The table below gives electron affinity, minimum direct gap and ionisation energy for 9 films with (11-20) faces that contain tellurium. All values were obtained from HSE06 calculations carried out in VASP. The geometries were taken from a preceding relaxation with PBE.

<table>
<tr><th>crystal</th><th>crystal structure</th><th>film</th><th>electron affinity (eV)</th><th>minimum direct gap (eV)</th><th>ionisation energy (eV)</th></tr>
<tr><td>HgCdTe2(11-20)</td><td>R3m</td><td>9.4 Å</td><td>4.05</td><td>1.5</td><td>5.6</td></tr>
<tr><td>Pb3TeSeS(11-20)</td><td>P3m1</td><td>6.6 Å</td><td>3.79</td><td>1.4</td><td>5.0</td></tr>
<tr><td>Al2TeC(11-20)</td><td>–</td><td>7 Å, Te at the surface</td><td>3.64</td><td>1.6</td><td>5.1</td></tr>
<tr><td>BeTe(11-20)</td><td>wurtzite</td><td>16.0 Å</td><td>2.77</td><td>3.0</td><td>5.7</td></tr>
<tr><td>Al4TeSeC2(11-20)</td><td>–</td><td>7 Å, Se at the surface</td><td>3.77</td><td>1.7</td><td>5.4</td></tr>
<tr><td>GeTe(11-20)</td><td>R3m</td><td>6.3 Å</td><td>4.22</td><td>1.1</td><td>5.2</td></tr>
<tr><td>Al4TeC2S(11-20)</td><td>–</td><td>7 Å, S at the surface</td><td>3.78</td><td>1.8</td><td>5.6</td></tr>
<tr><td>CdHgTeS(11-20)</td><td>P3m1</td><td>8.9 Å</td><td>4.26</td><td>1.8</td><td>6.0</td></tr>
<tr><td>MgCd2Te3(11-20)</td><td>P3m1</td><td>4.6 Å</td><td>3.11</td><td>3.0</td><td>6.1</td></tr>
</table>

Crystals with a larger minimum direct gap tend to have a higher ionisation energy as well, although the trend is not strict. An example that departs from the trend is Al4TeSeC2(11-20). Its minimum direct gap of 1.7 eV lies above the 1.5 eV of HgCdTe2(11-20), yet its ionisation energy is lower: 5.4 eV against 5.6 eV.